**Work function and density of states near the Fermi level across films with (0001) faces**

We ran PBEsol calculations in Quantum ESPRESSO 7.5 on 10 films with (0001) faces, and the table shows the resulting work function and density of states near the Fermi level. The crystal structures used here had been relaxed beforehand with PBE.

| crystal | crystal structure | film | work function (eV) | DOS within 0.2 eV of the Fermi level (states/eV per atom) |
|---|---|---|---|---|
| Tl(0001) | hcp | 8.3 Å | 3.707 | 0.826 |
| Ag2Au(0001) | CdI2 type | 14.5 Å | 4.713 | 0.296 |
| Mn3Ir(0001) | – | 8 Å, Mn at the surface | 5.126 | 1.222 |
| Ru(0001) | hcp | 12.9 Å | 5.155 | 1.024 |
| Al3Ni2(0001) | – | 12 Å, Ni at the surface | 4.694 | 0.612 |
| Cs(0001) | hcp | 4.4 Å | 2.249 | 1.103 |
| Ag(0001) | R-3m | 21.8 Å | 4.577 | 0.307 |
| Ir2Ru(0001) | CdI2 type | 13.4 Å | 5.411 | 1.090 |
| Pd(0001) | hcp | 4.6 Å | 5.371 | 2.394 |
| Ti(0001) | P6/mmm | 4.7 Å | 4.053 | 1.746 |

Pd(0001) shows the highest density of states near the Fermi level in this set, 2.394 states/eV per atom, and Ag2Au(0001) the lowest, 0.296 states/eV per atom. We could not find any clear connection between the density of states near the Fermi level and the work function in these crystals. Cs(0001) and Ir2Ru(0001) match closely in density of states near the Fermi level (1.103 states/eV per atom versus 1.090 states/eV per atom) but are well apart in work function, where Cs(0001) has 2.249 eV and Ir2Ru(0001) has 5.411 eV.